Calculated density, band gap and lattice parameter a of crystals of space group P-3m1 that contain gallium

Using SIESTA at the AM05 level, we obtain the density, band gap and lattice parameter a for 11 crystals of space group P-3m1 that contain gallium. The table below summarizes them.

| crystal | density (g/cm³) | band gap (eV) | a (Å) |
|---|---|---|---|
| Sc2GaInS6 | 3.5 | 0.489 | 4.0872 |
| CaAl2Ga2 | 3.5 | 0.000 | 4.1399 |
| Li2GaRhO4 | 4.5 | 0.458 | 3.0713 |
| Sc2GaInSe6 | 4.8 | 0.000 | 4.3028 |
| Sc2GaInO6 | 5.0 | 2.061 | 3.3781 |
| ScGaCu2O4 | 5.3 | 1.019 | 3.0979 |
| AlGaCu2O4 | 5.7 | 1.331 | 2.9178 |
| GaInCu2O4 | 6.2 | 0.392 | 3.1572 |
| Ga3Ag2 | 7.6 | 0.000 | 4.4285 |
| Ga3Ni2 | 8.1 | 0.000 | 4.0073 |
| Ga3Pt2 | 12.1 | 0.000 | 4.2628 |

Crystals with a larger lattice parameter a mostly have a smaller band gap. Sc2GaInO6 and Li2GaRhO4 depart from the trend. With a lattice parameter a of 3.3781 Å, Sc2GaInO6 exceeds Li2GaRhO4 (3.0713 Å), yet the band gap of Sc2GaInO6, 2.061 eV, is larger than that of Li2GaRhO4, 0.458 eV. The tendency fails again for Sc2GaInS6 and GaInCu2O4. Sc2GaInS6 has the larger lattice parameter a, 4.0872 Å against 3.1572 Å, while its band gap of 0.489 eV remains larger than the 0.392 eV we find for GaInCu2O4. Averaged over the 5 crystals that contain oxygen, the band gap is 1.052 eV. For the rest of the table it is 0.082 eV. Not every crystal in this set is known to be makeable, since calculations of this kind do not decide the question. Some exist only on paper.